Using VASP, the band gaps of 10 crystals of space group Pmm2 were calculated with HSE06. The results are tabulated below. Before these calculations, the structures were relaxed with PBEsol. The mean atomic mass was obtained from the formula, not from the calculations.

| crystal | band gap (eV) | mean atomic mass (u) |
|---|---|---|
| Al4SbPN2 | 0.000 | 36 |
| TaVO5 | 2.178 | 45 |
| YScIn2N4 | 2.567 | 52 |
| Al5GaAs6 | 2.091 | 55 |
| TiPbSO2 | 1.195 | 64 |
| InBSbP | 0.000 | 70 |
| Mg2ZnHgTe3S | 1.432 | 91 |
| BaCaAsI | 1.250 | 95 |
| ZnCdTeSe | 1.535 | 96 |
| CsCdI2Br | 2.291 | 116 |

No consistent tendency links the band gap to the mean atomic mass among the listed crystals.